## Crystals of space group P-62m compared by formation energy, mean nearest-neighbour distance and density

The table lists the formation energy, mean nearest-neighbour distance and density of 9 crystals of space group P-62m, calculated with SevenNet-l3i5 in SevenNet.

| crystal | formation energy (eV/atom) | mean nearest-neighbour distance (Å) | density (g/cm³) |
|---|---|---|---|
| Na2OsO4 | −1.353 | 2.043 | 5.8 |
| Ta5NbN6 | −1.188 | 2.098 | 12.9 |
| V4P2C | −0.799 | 2.135 | 5.6 |
| KNa2Te3 | −0.769 | 3.202 | 3.5 |
| MnNiP | −0.594 | 2.259 | 7.0 |
| Na2OsS4 | −0.429 | 2.504 | 4.2 |
| Mo4P2C | −0.400 | 2.226 | 8.2 |
| Na2OsSe4 | −0.394 | 2.645 | 5.7 |
| Ru5Re | −0.072 | 2.676 | 13.6 |

- The highest formation energy belongs to Ru5Re, at −0.072 eV/atom, and the lowest formation energy to Na2OsO4, at −1.353 eV/atom.
- As a tendency, the mean nearest-neighbour distance is larger where the formation energy is higher.
- Compare Mo4P2C and KNa2Te3: Mo4P2C has the higher formation energy (−0.400 eV/atom, −0.769 eV/atom), but the smaller mean nearest-neighbour distance (2.226 Å, 3.202 Å).